**Crystals of space group I4/mmm that contain iodine compared by formation energy, density and volume per atom**

For 13 crystals of space group I4/mmm that contain iodine, formation energy, density and volume per atom were computed using PET-MAD-S 1.6 in UPET, and the results are collected below. Unlike the other columns, the mean atomic mass needs no calculation, only the formula.

```
crystal       formation energy (eV/atom)  mean atomic mass (u)  density (g/cm³)  volume per atom (Å³)
Zn4CI4                             0.337                 86.79            6.327                  22.8
Li3AuI4                           −1.103                 90.67            5.476                  27.5
Cs2AgBiI4Br2                      −1.246                125.01            4.981                  41.7
Cs2PdI2Br4                        −1.246                105.07            4.744                  36.8
Li4AgI5                           −1.284                 77.01            4.677                  27.3
RbI3                              −0.880                116.54            4.467                  43.3
Na2PdI2Br4                        −0.934                 80.65            4.258                  31.4
Ca4CI4                            −1.206                 75.55            4.253                  29.5
Rb2CdI4                           −1.412                112.99            4.091                  45.9
Cs2RbI3                           −1.885                122.00            3.615                  56.0
K2MgI4                            −1.596                 87.16            3.439                  42.1
K2Na3I5                           −1.680                 78.17            3.437                  37.8
Na3ScI4F2                         −2.095                 65.95            2.520                  43.5
```

Between Zn4CI4 (22.8 Å³) and Cs2RbI3 (56.0 Å³) lies the whole spread of volume per atom in this table. The density mostly runs against the volume per atom here, with some exceptions. Compare Cs2AgBiI4Br2 with Ca4CI4. The volume per atom of Cs2AgBiI4Br2 is 41.7 Å³, that of Ca4CI4 29.5 Å³, and yet the density of Cs2AgBiI4Br2 (4.981 g/cm³) is higher than that of Ca4CI4 (4.253 g/cm³). Why Cs2AgBiI4Br2 is denser than Ca4CI4 despite a larger volume per atom: heavier atoms. They weigh 125.01 u on average in Cs2AgBiI4Br2 and 75.55 u in Ca4CI4. With density equal to mean atomic mass over volume per atom, this is the reason. Cs2AgBiI4Br2 and K2MgI4 have nearly the same volume per atom (41.7 Å³ and 42.1 Å³) but clearly different densities: 4.981 g/cm³ and 3.439 g/cm³.